Calculated values of density and mean nearest-neighbour distance are reported here for 8 crystals of space group R3c. They were obtained with UPET at the PET-OMat-S level. We note that the mean atomic mass follows from the composition and was not computed.

| crystal | density (g/cm³) | mean atomic mass (u) | mean nearest-neighbour distance (Å) |
|---|---|---|---|
| TiAlO3 | 4.2 | 24.6 | 1.9163 |
| LiNbO3 | 4.4 | 29.6 | 1.9373 |
| ScGaO3 | 4.9 | 32.5 | 1.9801 |
| TiGaO3 | 5.2 | 33.1 | 1.9710 |
| MgSnO3 | 5.5 | 38.2 | 2.0612 |
| CrRuO3 | 6.3 | 40.2 | 2.0199 |
| TiInO3 | 5.8 | 42.1 | 2.0066 |
| TlNiO3 | 9.0 | 62.2 | 2.0364 |

Across the table, the mean nearest-neighbour distance is largest for MgSnO3 (2.0612 Å) and smallest for TiAlO3 (1.9163 Å). In most cases, a crystal whose mean nearest-neighbour distance is larger also has a density that is higher.

MgSnO3 and CrRuO3 provide a counterexample. The mean nearest-neighbour distance of MgSnO3 is larger (2.0612 Å against 2.0199 Å), but the density of MgSnO3 is lower (5.5 g/cm³ against 6.3 g/cm³). The mean nearest-neighbour distance rises steadily on going down the group in the series TiAlO3 1.9163 Å, TiGaO3 1.9710 Å, TiInO3 2.0066 Å.